# Work function and density of states near the Fermi level in films with (100) faces

Using Quantum ESPRESSO and the AM05 method, we computed the work function and density of states near the Fermi level for 8 films with (100) faces, and the table gathers them in one place. The atomic positions and cell shapes come from an earlier relaxation with PBE, a different method from the one used for the values themselves.

```
crystal        crystal structure                    film  work function (eV)  DOS within 0.2 eV of the Fermi level (states/eV per atom)
Ta3Nb2W5(100)                  –  8 Å, Nb at the surface               3.804                                                      1.063
TaW(100)                       –  8 Å, Ta at the surface               3.898                                                      1.037
ZrVSi(100)                P4/nmm                  11.1 Å               3.861                                                      0.751
MoO2(100)               P4_2/mnm                  11.7 Å               4.635                                                      0.677
W3SbP2(100)                    –  9 Å, Sb at the surface               4.670                                                      0.624
WP(100)                        –   9 Å, P at the surface               4.915                                                      0.561
HfTiSi2(100)              Pmn2_1                   5.6 Å               3.975                                                      0.526
Pt2SiGe(100)              Pmn2_1                   9.1 Å               4.809                                                      0.410
```

The largest work function belongs to WP(100) (4.915 eV), while Ta3Nb2W5(100) has the smallest (3.804 eV). On the whole, the density of states near the Fermi level and the work function move in opposite directions: where the density of states near the Fermi level is higher, the work function is usually smaller. The tendency does not hold everywhere. Compared with HfTiSi2(100), W3SbP2(100) has a higher density of states near the Fermi level (0.624 states/eV per atom against 0.526 states/eV per atom) but a larger work function (4.670 eV against 3.975 eV).